Band gap and effective electron mass for a set of crystals that contain germanium

The band gap and effective electron mass of 14 crystals that contain germanium are collected here. Each value is the result of a calculation with r2SCAN in GPAW.

```
crystal             band gap (eV)  electron mass (mₑ)
Si9Ge2Sn (Fmm2)             0.355                 0.2
MnCu2GeS4 (Pmn2_1)          0.762                 1.2
Si2Ge3Sn (Cm)               0.417                 0.1
Si4GeSn (C222_1)            0.607                 0.3
Hf2GeN4 (Imma)              1.317                 0.4
TiSi2GeO8 (Imm2)            2.289                 1.5
Ag4SiGeS6 (P1)              1.244                 0.2
K2GeBr6 (P2_1/c)            1.364                 0.6
Zr3GeO8 (Amm2)              3.280                 0.8
ZrGeO4 (I-4m2)              3.611                 0.6
SiGeO4 (P1)                 5.064                 0.6
Si9GeSn2 (Fmm2)             0.371                 0.2
Ge2Se3S (C2)                2.085                 0.8
LuTaSiGeO8 (I-4m2)          3.882                 1.8
```

In most pairs of crystals, the one with the larger effective electron mass also has the larger band gap. Compare MnCu2GeS4 with ZrGeO4. With 1.2 mₑ against 0.6 mₑ, MnCu2GeS4 has the larger effective electron mass. Its band gap, however, is smaller, at 0.762 eV against 3.611 eV. Among these crystals, LuTaSiGeO8 has the largest effective electron mass (1.8 mₑ) and Si2Ge3Sn the smallest effective electron mass (0.1 mₑ). Splitting the table helps here. The 4 crystals that contain tin have a mean effective electron mass of 0.2 mₑ, the others one of 0.8 mₑ.

These results say nothing about whether each crystal can actually be made. Some are known only from calculations.